Calculated maximum atomic spin moment, defect formation energy and maximum gap near the Fermi level for a set of magnesium vacancies in crystals that contain oxygen

The maximum atomic spin moment, defect formation energy and maximum gap near the Fermi level shown below for 12 magnesium vacancies in crystals that contain oxygen were calculated with r2SCAN, with every run done in GPAW.

| crystal | crystal structure | defect | max. spin moment of an atom (μB) | defect formation energy (eV) | max. gap near the Fermi level (eV) |
|---|---|---|---|---|---|
| MgAlInO4 | Imma | Mg vacancy, cell of 27 atoms | 0.32 | 8.96 | 2.272 |
| Mg5ZnO6 | C2/m | Mg vacancy (site 1 of 3), cell of 23 atoms | 0.19 | 8.81 | 4.431 |
| MgSiO3 | R3c | Mg vacancy, cell of 39 atoms | 0.20 | 8.92 | 6.065 |
| Mg2ZnCdO4 | Pm | Mg vacancy (site 2 of 2), cell of 31 atoms | 0.30 | 9.10 | 1.651 |
| Mg2GeO4 | spinel | Mg vacancy, cell of 27 atoms | 0.24 | 9.42 | 3.427 |
| MgCO3 | R-3c | Mg vacancy, cell of 39 atoms | 0.12 | 10.12 | 5.646 |
| MgZnO2 | Cm | Mg vacancy (site 1 of 3), cell of 35 atoms | 0.22 | 8.94 | 2.379 |
| Mg2TiSiO6 | R3 | Mg vacancy (site 2 of 2), cell of 39 atoms | 0.16 | 9.37 | 3.638 |
| Mg4SiGeO8 | P3m1 | Mg vacancy (site 1 of 2), cell of 27 atoms | 0.26 | 9.19 | 4.347 |
| MgZn2O3 | R3 | Mg vacancy (site 1 of 2), cell of 23 atoms | 0.24 | 8.76 | 1.987 |
| MgO2 | Pa-3 | Mg vacancy, cell of 23 atoms | 0.14 | 8.81 | 4.004 |
| Mg4ZnCdO6 | P2/m | Mg vacancy (site 2 of 2), cell of 23 atoms | 0.30 | 8.05 | 2.715 |

The maximum gap near the Fermi level ranges from 1.651 eV for the Mg vacancy in Mg2ZnCdO4 to 6.065 eV for the Mg vacancy in MgSiO3. Sorting the table by maximum atomic spin moment shows the maximum gap near the Fermi level mostly decreasing as the maximum atomic spin moment increases. Compare the Mg vacancy in MgSiO3 and the Mg vacancy in MgO2. The maximum atomic spin moment of the Mg vacancy in MgSiO3 (0.20 μB) is larger than that of the Mg vacancy in MgO2 (0.14 μB), but the maximum gap near the Fermi level of the Mg vacancy in MgSiO3 (6.065 eV) is larger than that of the Mg vacancy in MgO2 (4.004 eV). Likewise, the Mg vacancy in Mg4SiGeO8 has a larger maximum atomic spin moment than the Mg vacancy in MgZnO2 (0.26 μB and 0.22 μB), and yet the maximum gap near the Fermi level is larger for the Mg vacancy in Mg4SiGeO8, with 4.347 eV as opposed to 2.379 eV for the Mg vacancy in MgZnO2. Mean maximum gap near the Fermi level: 2.633 eV for the 5 crystals that contain zinc, 4.200 eV for all others.

Here the defects carry no charge, and the energies refer to atoms taken from or given to the pure elements.